This table lists the effective electron mass and minimum direct gap of 6 crystals that contain titanium, as calculated with PBEsol in ABINIT 10.8.3. As with all such calculations, the results say nothing about whether every crystal here can be made, and some are only on paper.

```
crystal                electron mass (mₑ)  minimum direct gap (eV)
Ba2TiSnO6 (Fm-3m)                   0.468                    3.004
HfTiSn2O8 (I-42m)                   0.472                    2.478
Sr3Ti2O7 (I4/mmm)                   0.575                    2.160
TiCdN2 (R-3m)                       1.186                    1.139
KScTi2O6 (I-42m)                    1.270                    2.093
TiCoSb (half-Heusler)               2.084                    1.802
```

- Minimum direct gap and effective electron mass tend to move in opposite directions here: a larger effective electron mass mostly comes with a smaller minimum direct gap.
- Against the tendency, KScTi2O6 has a larger effective electron mass than TiCdN2 (1.270 mₑ against 1.186 mₑ) and still a minimum direct gap that is larger, 2.093 eV against 1.139 eV.
- With 2.084 mₑ, TiCoSb has the largest effective electron mass listed, while Ba2TiSnO6 has the smallest at 0.468 mₑ.